# Surface energy, band gap and mean nearest-neighbour distance for a set of films with (11-20) faces

optB88-vdW calculations in CP2K give the surface energy, band gap and mean nearest-neighbour distance of the 8 films with (11-20) faces listed here.

\begin{tabular}{lrrrrr}
\hline
crystal & crystal structure & film & surface energy (J/m²) & band gap (eV) & mean nearest-neighbour distance (Å) \\
\hline
RbLaS2(11-20) & R-3m & 8.5 Å & 0.77 & 2.4 & 2.9137 \\
InAlSb2(11-20) & P3m1 & 4.5 Å & 0.44 & 1.5 & 2.7062 \\
ZnCdTeSe(11-20) & R3m & 6.4 Å & 0.42 & 1.5 & 2.5614 \\
CdTe(11-20) & wurtzite & 11.5 Å & 0.30 & 1.4 & 2.8470 \\
ZnSiN2(11-20) & P3m1 & 7.6 Å & 1.22 & 1.0 & 1.7738 \\
AlGaAsN(11-20) & P3m1 & 5.4 Å & 0.56 & 0.4 & 2.0140 \\
NbS(11-20) & WC type & 9.8 Å & 1.45 & 0.0 & 2.5259 \\
NbGe2(11-20) & P6\_222 & 3.3 Å & 1.35 & 0.0 & 2.5250 \\
\hline
\end{tabular}

RbLaS2(11-20) has the largest mean nearest-neighbour distance, 2.9137 Å, and ZnSiN2(11-20) the smallest, 1.7738 Å. A larger band gap tends to go with a larger mean nearest-neighbour distance. ZnSiN2(11-20) and NbS(11-20) run against this: ZnSiN2(11-20) has the larger band gap (1.0 eV against 0.0 eV), yet its mean nearest-neighbour distance is smaller (1.7738 Å against 2.5259 Å).